For 8 crystals of space group R-3m, we calculated the band gap and maximum atomic spin moment with HSE06 in the unnamed code, and the results are listed in the table. The crystal structures were relaxed beforehand with a different method, PBEsol. Unlike the other columns, the mean atomic mass needs no calculation, since the formula alone fixes it.

```
crystal	band gap (eV)	mean atomic mass (u)	max. spin moment of an atom (μB)
Ni	0.00	59	1.0
TaCrN2	0.00	65	2.2
NbCrN2	0.00	43	2.3
CrWN2	0.00	66	2.5
BaSrMn2F12	5.21	35	2.7
BaMnF6	5.23	38	2.7
KCrS2	2.61	39	2.9
MnO	3.07	35	4.2
```

Among the crystals that contain manganese, of which there are 3, the band gap averages 4.50 eV. The rest of the table averages 0.52 eV. Here mean atomic mass and band gap tend to go in opposite directions: where the mean atomic mass is higher, the band gap is mostly smaller. BaMnF6 and MnO run against this: BaMnF6 has the higher mean atomic mass (38 u against 35 u), yet its band gap is larger (5.23 eV against 3.07 eV).